Here we turn to 10 crystals that contain tin. Their bulk modulus and elastic constant C13, as calculated with PET-MAD-S 1.6 in UPET, are listed in the table that follows.

| crystal | structure | bulk modulus (GPa) | C13 (GPa) |
|---|---|---|---|
| Li2MgGe2Sn | R3m | 42.8 | 20 |
| SiSnC | P3m1 | 107.8 | 50 |
| Ti4InSnC2 | P-6m2 | 122.0 | 60 |
| LaIn2Sn | P4/mmm | 42.3 | 26 |
| InCuAuSn | P3m1 | 80.4 | 59 |
| Ag2HgSnSe4 | I-42m | 46.8 | 44 |
| Si4SnC5 | P3m1 | 195.6 | 59 |
| Si3SnSe8 | P-4 | 23.0 | 26 |
| Hf2GeSnC2 | P3m1 | 113.3 | 94 |
| Ge7SnPb4 | P3m1 | 47.3 | 30 |

Of the crystals in the table, Hf2GeSnC2 has the highest elastic constant C13, 94 GPa, and Li2MgGe2Sn the lowest, 20 GPa. We can see a general tendency here: where the elastic constant C13 is higher, the bulk modulus is mostly higher as well. Hf2GeSnC2 is one case that doesn't fit. Its elastic constant C13 of 94 GPa is higher than the 59 GPa of Si4SnC5. Its bulk modulus of 113.3 GPa is lower than the 195.6 GPa of Si4SnC5. These calculations do not show whether each crystal here can be made, and a few of them exist only on paper.